# Table of density, volume per atom and lattice parameter c for crystals with the rutile structure

The table below lists 6 crystals with the rutile structure with their density, volume per atom and lattice parameter c, all calculated with revPBE+D3(BJ) in CP2K 2026.2.

\begin{tabular}{lrrr}
\hline
crystal & density (g/cm³) & volume per atom (Å³) & c (Å) \\
\hline
SiSe2 & 5.0 & 20.40 & 3.612 \\
SiS2 & 3.1 & 16.49 & 3.337 \\
SnO2 & 6.7 & 12.52 & 3.271 \\
ZnF2 & 4.7 & 12.14 & 3.202 \\
MgF2 & 3.0 & 11.54 & 3.147 \\
SiO2 & 4.3 & 7.82 & 2.683 \\
\hline
\end{tabular}

The largest volume per atom in the table belongs to SiSe2 (20.40 Å³). The smallest volume per atom belongs to SiO2 (7.82 Å³). If we sort the crystals by volume per atom, they stand in exactly the same order as when sorted by lattice parameter c, without exception. For SiO2 7.82 Å³, SiS2 16.49 Å³, SiSe2 20.40 Å³, which differ only in one element from the same group, the volume per atom increases from each crystal to the next.